# The Young's modulus, elastic constant C33, longitudinal speed of sound and elastic constant C12 of crystals that contain germanium

Calculations with PBE in the unnamed code yield the Young's modulus, elastic constant C33, longitudinal speed of sound and elastic constant C12 for 14 crystals that contain germanium. These values make up the table.

| crystal | structure | Young's modulus (GPa) | C33 (GPa) | longitudinal speed of sound (km/s) | C12 (GPa) |
|---|---|---|---|---|---|
| Ge3Pb | P-4m2 | 63.0 | 68.28 | 3.535 | 21 |
| Mg2SiGeO6 | R3 | 258.5 | 300.62 | 8.565 | 134 |
| SiGeO4 | I-4 | 57.0 | 66.51 | 4.617 | -15 |
| ZrGeTe | P4/nmm | 73.4 | 19.27 | 3.370 | 48 |
| Ge4SeS7 | R3m | 75.7 | 106.08 | 4.747 | 28 |
| Cd2GeSnO6 | R3 | 192.7 | 184.84 | 5.891 | 129 |
| Ge3Sn3N8 | P-6 | 132.9 | 269.06 | 5.553 | 81 |
| HfGeO4 | I4_1md | 249.3 | 443.55 | 6.499 | 26 |
| Pt2SiGe | P4/mmm | 42.9 | 181.93 | 3.707 | 154 |
| Ge4TeSe3 | R3m | 52.9 | 32.78 | 3.397 | 24 |
| Zr2GeSnO8 | I-42m | 164.1 | 262.82 | 6.569 | 151 |
| Pd2SiGe | P4/mmm | 62.1 | 162.78 | 4.403 | 119 |
| HfGeN2 | R-3m | 241.7 | 329.02 | 5.673 | 77 |
| ZrHfTiGeO8 | I-4 | 147.7 | 288.08 | 6.423 | 171 |

- On the whole, the crystals with the higher Young's modulus are also those with the higher longitudinal speed of sound.
- ZrGeTe and SiGeO4 form an exception. The Young's modulus of ZrGeTe (73.4 GPa) is higher than that of SiGeO4 (57.0 GPa). Even so, the longitudinal speed of sound of ZrGeTe (3.370 km/s) is lower than that of SiGeO4 (4.617 km/s).
- The comparison of HfGeN2 and Zr2GeSnO8 likewise runs against the tendency. HfGeN2 has a Young's modulus of 241.7 GPa, which is higher than the 164.1 GPa of Zr2GeSnO8. Its longitudinal speed of sound of 5.673 km/s is nevertheless lower than the 6.569 km/s of Zr2GeSnO8.
- Averaged over the 3 crystals that contain hafnium, the Young's modulus is 212.9 GPa. For the remaining crystals the mean is 106.8 GPa.
- Of all crystals in the table, Mg2SiGeO6 has the highest Young's modulus, at 258.5 GPa. The lowest Young's modulus belongs to Pt2SiGe, at 42.9 GPa.